# Films with (11-20) faces compared by band gap, ionisation energy and electron affinity

For 15 films with (11-20) faces we calculated the band gap, ionisation energy and electron affinity with PBEsol, using Quantum ESPRESSO. The results are collected in the table below.

| crystal | crystal structure | film | band gap (eV) | ionisation energy (eV) | electron affinity (eV) |
|---|---|---|---|---|---|
| GeSn2C(11-20) | R3m | 7.8 Å | 0.16 | 4.29 | 4.1 |
| SnPb2Te2Se(11-20) | P-3m1 | 8.9 Å | 0.64 | 4.60 | 4.0 |
| CdHg2Te3(11-20) | P3m1 | 9.2 Å | 0.81 | 5.00 | 4.2 |
| GaAlAs2(11-20) | R3m | 10.0 Å | 0.65 | 5.13 | 4.5 |
| Al2Ga2InAs5(11-20) | R3m | 6.1 Å | 0.23 | 5.14 | 4.9 |
| Si7C(11-20) | P3m1 | 3.6 Å | 0.74 | 5.18 | 4.4 |
| Ga5As4P(11-20) | R3m | 4.0 Å | 1.57 | 5.29 | 3.7 |
| Ga2InAs2P(11-20) | P3m1 | 4.0 Å | 1.65 | 5.34 | 3.7 |
| BeGeAs2(11-20) | R3m | 3.8 Å | 0.88 | 5.35 | 4.5 |
| Cd4Te2SeS(11-20) | R3m | 11.0 Å | 1.17 | 5.41 | 4.2 |
| NbCuO3(11-20) | R-3c | 7.7 Å | 0.95 | 5.65 | 4.7 |
| Al2GaInP4(11-20) | P3m1 | 5.9 Å | 1.11 | 5.67 | 4.6 |
| Al3P2N(11-20) | P3m1 | 3.6 Å | 1.78 | 5.70 | 3.9 |
| LiGaS2(11-20) | – | 8 Å, S at the surface | 2.09 | 6.08 | 4.0 |
| MgZnCd2S4(11-20) | P3m1 | 8.0 Å | 2.22 | 6.14 | 3.9 |

Sorting by band gap and by ionisation energy gives broadly similar orders, since crystals with a larger band gap tend to have a higher ionisation energy. Ga5As4P(11-20) and NbCuO3(11-20) go against this tendency. The band gap of Ga5As4P(11-20) (1.57 eV) is larger than that of NbCuO3(11-20) (0.95 eV), yet its ionisation energy (5.29 eV) is lower than the ionisation energy of NbCuO3(11-20) (5.65 eV). The highest ionisation energy in the table belongs to MgZnCd2S4(11-20), and the lowest ionisation energy belongs to GeSn2C(11-20).